For 11 point defects in crystals that contain selenium, we compute the density of states near the Fermi level and substitution energy with rev-vdW-DF2, using VASP, and collect the results in the table below.

```
crystal,crystal structure,defect,DOS within 0.4 eV of the Fermi level (states/eV per atom),substitution energy (eV)
VSbSe4,P-6m2,"W-doped, +2% biaxial strain in the (0001) plane, cell of 24 atoms",0.59,0.862
GeSnSe4,P-3m1,"Al-doped, cell of 24 atoms",0.46,-0.817
TiPbSe2S2,P3m1,"Sb-doped, cell of 24 atoms",0.41,-0.652
HfTiSe4,P-3m1,"Bi-doped, cell of 24 atoms",0.41,4.410
Pt3TeSe5,P31m,"Fe-doped, cell of 27 atoms",0.39,0.341
MoTeSe,Pm,"Br-doped, cell of 24 atoms",0.35,-0.342
HfTaSnSe6,P3m1,"Bi-doped, cell of 36 atoms",0.35,1.007
PtSe2,CdI2 type,"Ag-doped, cell of 27 atoms",0.33,1.261
Pt3Se5S,Cm,"Sb-doped, cell of 27 atoms",0.28,-0.021
AlCuSe2,Amm2,"Si-doped, cell of 36 atoms",0.22,1.426
ZrPtSe2S2,P3m1,"Br-doped, cell of 24 atoms",0.21,0.158
```

The substitution energy does not follow the density of states near the Fermi level in any clear way here. At 4.410 eV, the substitution energy of Bi-doped HfTiSe4 is the highest substitution energy in the table. The lowest substitution energy belongs to Al-doped GeSnSe4, with -0.817 eV. These energies describe neutral defects, with atoms exchanged with the pure elements.